The following table gathers 8 crystals of three elements, together with their transverse speed of sound, volume per atom and Poisson's ratio as calculated at the PBE level in VASP.

```
crystal	structure	transverse speed of sound (km/s)	volume per atom (Å³)	Poisson's ratio
Cs2BrCl	P4/mmm	1.315	39.75	0.2803
Sr3SnO	Pm-3m	2.734	27.80	0.1820
ZnGa2Se4	I-4	2.189	25.06	0.2360
Na2AgAs	Cmcm	1.964	23.44	0.2708
Ti2PBr	P-6m2	3.460	17.10	0.2223
NiCuSn	I4/mmm	2.217	15.17	0.3376
ZrGeO4	Cmmm	4.314	11.47	0.2800
HfWO4	P2_1	2.994	11.11	0.3226
```

On the whole, the volume per atom falls as the transverse speed of sound rises: where the transverse speed of sound is higher, the volume per atom is usually smaller. Contrary to this tendency, Sr3SnO has a higher transverse speed of sound than Na2AgAs (2.734 km/s against 1.964 km/s), while its volume per atom is larger (27.80 Å³ against 23.44 Å³). The volume per atom is largest for Cs2BrCl, at 39.75 Å³, and smallest for HfWO4, at 11.11 Å³.